Calculated values of volume per atom and density for crystals of space group R3m

Calculations with PBEsol in VASP supply the volume per atom and density of 10 crystals of space group R3m, and the table collects the results. While the other values are calculated, the mean atomic mass simply follows from the chemical formula of each crystal.

```json
[
  {"crystal": "Al2In3Sb4As", "volume per atom (Å³)": 31.1, "mean atomic mass (u)": 96.0, "density (g/cm³)": 5.127},
  {"crystal": "CdHgTeS", "volume per atom (Å³)": 29.6, "mean atomic mass (u)": 118.2, "density (g/cm³)": 6.637},
  {"crystal": "NiSnSb2", "volume per atom (Å³)": 27.6, "mean atomic mass (u)": 105.2, "density (g/cm³)": 6.333},
  {"crystal": "Zn3Cd2Te2Se3", "volume per atom (Å³)": 26.9, "mean atomic mass (u)": 91.3, "density (g/cm³)": 5.641},
  {"crystal": "Ge4SnTe4S", "volume per atom (Å³)": 25.8, "mean atomic mass (u)": 95.2, "density (g/cm³)": 6.134},
  {"crystal": "AuBiAsCl", "volume per atom (Å³)": 25.0, "mean atomic mass (u)": 129.1, "density (g/cm³)": 8.574},
  {"crystal": "Si5Ge2Sn3", "volume per atom (Å³)": 24.4, "mean atomic mass (u)": 64.2, "density (g/cm³)": 4.371},
  {"crystal": "Cs2ZnSeSO6", "volume per atom (Å³)": 16.8, "mean atomic mass (u)": 48.9, "density (g/cm³)": 4.823},
  {"crystal": "GaB4P2N3", "volume per atom (Å³)": 9.3, "mean atomic mass (u)": 21.7, "density (g/cm³)": 3.875},
  {"crystal": "B7P3N4", "volume per atom (Å³)": 8.2, "mean atomic mass (u)": 16.0, "density (g/cm³)": 3.241}
]
```

Crystals with a larger volume per atom tend to have a higher mean atomic mass as well, although this is a tendency rather than a strict rule. Compare Al2In3Sb4As with AuBiAsCl: Al2In3Sb4As has the larger volume per atom, 31.1 Å³ against 25.0 Å³, while its mean atomic mass of 96.0 u is lower than the 129.1 u of AuBiAsCl. A mean volume per atom of 27.4 Å³ is found for the 3 crystals that contain tellurium, against 20.3 Å³ for all the rest. Al2In3Sb4As stands out with a volume per atom of 31.1 Å³, the largest in the table, while the volume per atom of B7P3N4, at 8.2 Å³, is the smallest.